Using Quantum ESPRESSO with rev-vdW-DF2, the lattice parameter b, band gap and mean nearest-neighbour distance were calculated for 6 crystals of space group Ibam, and the table below gives the values. The mean atomic mass in the table is not a result of the calculations but follows from the formula.

```
crystal  b (Å)  mean atomic mass (u)  band gap (eV)  mean nearest-neighbour distance (Å)
BeCl2     9.72                    27           6.34                                 2.04
SiS2      9.49                    31           2.53                                 2.15
BeBr2    10.39                    56           5.14                                 2.20
GeS2      8.96                    46           1.57                                 2.25
SnS2      8.83                    61           1.75                                 2.45
GeSe     11.56                    76           0.00                                 2.58
```

At one end of the range lies GeSe, with a lattice parameter b of 11.56 Å. At the other lies SnS2, with 8.83 Å. Here, mean atomic mass and lattice parameter b vary without any clear connection between them. Averaged over the 3 crystals that contain sulfur, the lattice parameter b is 9.09 Å. For the remaining crystals the mean is 10.56 Å.